The table below lists 14 point defects in crystals that contain magnesium together with their change in volume per atom, maximum gap near the Fermi level and maximum atomic spin moment, all of which were calculated with PBE in VASP 6.6.1.

<table>
<tr><th>crystal</th><th>crystal structure</th><th>defect</th><th>change in volume (%)</th><th>max. gap near the Fermi level (eV)</th><th>max. spin moment of an atom (μB)</th></tr>
<tr><td>MgCdS2</td><td>R3m</td><td>Bi-doped, cell of 28 atoms</td><td>3.13</td><td>0.811</td><td>0.27</td></tr>
<tr><td>Mg3ZnF8</td><td>Pmmm</td><td>Ag-doped, cell of 36 atoms</td><td>2.72</td><td>3.611</td><td>0.59</td></tr>
<tr><td>MgMnTe2</td><td>P-4m2</td><td>Bi-doped, cell of 32 atoms</td><td>2.38</td><td>0.519</td><td>4.18</td></tr>
<tr><td>MgZnSeS</td><td>Pmm2</td><td>Sb-doped, cell of 32 atoms</td><td>2.29</td><td>1.044</td><td>0.23</td></tr>
<tr><td>MgZnO2</td><td>P3m1</td><td>11.1% Ag</td><td>1.79</td><td>1.188</td><td>0.30</td></tr>
<tr><td>MgGe2O5</td><td>Pc</td><td>P-doped, cell of 32 atoms</td><td>1.69</td><td>0.584</td><td>0.34</td></tr>
<tr><td>Mg2Al3GaO8</td><td>C2/m</td><td>Na-doped, cell of 28 atoms</td><td>1.65</td><td>3.358</td><td>0.19</td></tr>
<tr><td>MgSiN2</td><td>P3m1</td><td>C-doped, cell of 36 atoms</td><td>0.73</td><td>0.367</td><td>0.33</td></tr>
<tr><td>Mg5ZnO6</td><td>P2/m</td><td>8.33% N</td><td>0.72</td><td>2.684</td><td>0.39</td></tr>
<tr><td>Mg3ZnO4</td><td>C2/m</td><td>6.25% N</td><td>0.64</td><td>2.383</td><td>0.38</td></tr>
<tr><td>MgO</td><td>rock salt</td><td>N-doped, cell of 54 atoms</td><td>0.58</td><td>3.690</td><td>0.44</td></tr>
<tr><td>Mg2ZnCdS4</td><td>I-42m</td><td>Mn-doped, +1.2% biaxial strain in the (001) plane, cell of 32 atoms</td><td>0.35</td><td>1.623</td><td>4.24</td></tr>
<tr><td>MgZn3O4</td><td>P-4m2</td><td>Ni-doped, cell of 32 atoms</td><td>-0.27</td><td>0.403</td><td>1.54</td></tr>
<tr><td>Mg2SiSnN4</td><td>I-4</td><td>Ga-doped, cell of 32 atoms</td><td>-1.46</td><td>2.097</td><td>0.07</td></tr>
</table>

The two ends of the table in change in volume per atom are Bi-doped MgCdS2, with 3.13 %, and Ga-doped Mg2SiSnN4, with -1.46 %, the former having the largest change in volume per atom and the latter the smallest change in volume per atom. Comparing the change in volume per atom with the maximum gap near the Fermi level across the table, we find no consistent pattern connecting them.